For 10 crystals that contain antimony, the formation energy, density, maximum zone-centre phonon frequency without LO shift and band gap were calculated with r2SCAN using the unnamed plane-wave code, and the results are given below.

```
crystal,formation energy (eV/atom),density (g/cm³),"max. phonon at Γ, no LO shift (cm⁻¹)",band gap (eV)
AlGaInSb3 (Cm),-0.240,5.15,309.2,0.7
K2BiSbO4 (C2),-1.574,5.19,607.5,2.1
AlIn6Sb7 (R3),-0.244,5.43,291.3,0.3
GaIn5Sb6 (P3m1),-0.214,5.56,200.5,0.0
In3Sb2As (I-4m2),-0.272,5.57,196.0,0.0
ZnSnSb2 (I-42d),-0.108,5.63,199.6,0.2
Cs2BiSbO4 (C2),-1.545,5.65,613.8,2.7
In6BSb7 (R3),-0.103,5.75,479.6,0.2
Na2BiSbO4 (C2),-1.548,5.92,599.6,1.5
Ag2BiSbO4 (C2),-0.864,7.38,628.6,1.3
```

The band gap generally follows the maximum zone-centre phonon frequency without LO shift: a higher maximum zone-centre phonon frequency without LO shift mostly comes with a larger band gap. Ag2BiSbO4 has a higher maximum zone-centre phonon frequency without LO shift than K2BiSbO4 (628.6 cm⁻¹ against 607.5 cm⁻¹), yet its band gap is smaller: 1.3 eV against 2.1 eV.